## Computed maximum atomic spin moment, maximum gap near the Fermi level and distance to the site's neighbours for a set of point defects in crystals that contain indium

Using the unnamed code with PBEsol, we calculated the maximum atomic spin moment, maximum gap near the Fermi level and distance to the site's neighbours of 7 point defects in crystals that contain indium. The table summarizes the values.

```
crystal    crystal structure                            defect  max. spin moment of an atom (μB)  max. gap near the Fermi level (eV)  mean distance to neighbours (Å)
AlInO3                   R32         N-doped, cell of 40 atoms                               0.5                               1.482                             2.05
Na3InP2O8               C2/m        Ge-doped, cell of 56 atoms                               0.4                               3.203                             1.75
In2Se3                     –  P-doped, sheet, cell of 30 atoms                               0.3                               0.740                             2.60
In2O3                   R-3c        Li-doped, cell of 30 atoms                               0.3                               1.236                             2.21
ScInSi2O7                 C2        Ga-doped, cell of 33 atoms                               0.3                               3.290                             1.83
TaInO4                  P2/c                           3.12% H                               0.1                               3.178                             2.11
In2CdO4               spinel        Zn-doped, cell of 56 atoms                               0.1                               0.754                             2.10
```

In most cases, a larger distance to the site's neighbours goes together with a smaller maximum gap near the Fermi level. Comparing Li-doped In2O3 with Zn-doped In2CdO4 shows an exception. The distance to the site's neighbours of Li-doped In2O3 is larger (2.21 Å against 2.10 Å), while its maximum gap near the Fermi level is larger (1.236 eV against 0.754 eV). TaInO4 with 3.12% H and Zn-doped In2CdO4 have nearly the same distance to the site's neighbours (2.11 Å and 2.10 Å), yet their values of maximum gap near the Fermi level differ clearly: 3.178 eV and 0.754 eV.